The band gap, density and lattice parameter a of crystals of space group R3m that contain antimony

Using VASP at the LAK level, we obtain the band gap, density and lattice parameter a for 13 crystals of space group R3m that contain antimony. The table below summarizes them. The mean atomic mass does not come from the calculations. It follows directly from the formula.

| crystal | band gap (eV) | density (g/cm³) | mean atomic mass (u) | a (Å) |
|---|---|---|---|---|
| SnPbSbP | 0.0 | 5.586 | 119.7 | 4.898 |
| AlIn4Sb5 | 0.2 | 5.031 | 109.5 | 4.676 |
| InAlSb2 | 0.7 | 4.707 | 96.3 | 4.578 |
| AlGa3In3Sb7 | 0.0 | 5.049 | 102.4 | 4.564 |
| AlGa2InSb4 | 0.0 | 4.915 | 96.0 | 4.510 |
| In2SbP | 0.0 | 4.985 | 95.6 | 4.472 |
| AlInSbAs | 0.5 | 4.643 | 84.6 | 4.414 |
| In4SbAsP2 | 0.0 | 4.952 | 89.7 | 4.393 |
| Al2SbAs | 1.0 | 3.844 | 62.7 | 4.242 |
| InBSb2 | 0.0 | 5.508 | 92.3 | 4.233 |
| Al2SbP | 1.0 | 3.372 | 51.7 | 4.150 |
| InBSbAs | 0.3 | 5.484 | 80.6 | 4.065 |
| B2SbP | 0.8 | 4.753 | 43.6 | 3.501 |

Among these crystals, SnPbSbP has the largest lattice parameter a, 4.898 Å, and B2SbP the smallest, 3.501 Å. Crystals with a higher mean atomic mass mostly have a larger lattice parameter a as well. Compare InBSb2 with AlInSbAs. The mean atomic mass of InBSb2 is higher (92.3 u against 84.6 u), while its lattice parameter a is smaller (4.233 Å against 4.414 Å). A mean lattice parameter a of 3.933 Å characterizes the 3 crystals that contain boron, compared with 4.490 Å for the others.